For 10 crystals that contain germanium I ran PBEsol calculations in Quantum ESPRESSO. The table gives the resulting density of states near the Fermi level and density. The mean atomic mass is not a calculated result. It follows from the formula.

| crystal | structure | DOS within 0.2 eV of the Fermi level (states/eV per atom) | mean atomic mass (u) | density (g/cm³) |
|---|---|---|---|---|
| LaNi2Ge2 | I4/mmm | 0.8 | 80.3 | 7.90 |
| V2GeO | Cmmm | 0.7 | 47.6 | 6.49 |
| MgNi4Ge | P-6m2 | 0.6 | 55.3 | 7.85 |
| HfNiGe2 | Pmn2_1 | 0.4 | 95.6 | 10.15 |
| TiSiGe | C2/c | 0.4 | 49.5 | 5.62 |
| HfSi2Ge2C | Imm2 | 0.4 | 65.3 | 5.93 |
| HfGeN2 | P4/mmm | 0.4 | 69.8 | 10.09 |
| TiTaSi2Ge2 | C2 | 0.3 | 71.7 | 8.04 |
| Pt6Si2Ge | P-62m | 0.2 | 144.4 | 16.37 |
| Ge7C | Amm2 | 0.1 | 65.1 | 5.44 |

Pt6Si2Ge has the highest density in the table, 16.37 g/cm³. Ge7C has the lowest, 5.44 g/cm³. Crystals with a higher density mostly have a higher mean atomic mass too. Compare V2GeO and Ge7C. The density of V2GeO is higher (6.49 g/cm³ against 5.44 g/cm³), but its mean atomic mass, 47.6 u, is lower than that of Ge7C, 65.1 u. The heavier atoms of Ge7C do not make it the denser of the two. Its volume per atom is 19.9 Å³, compared with 12.2 Å³ for V2GeO, and this larger volume is what lowers its density.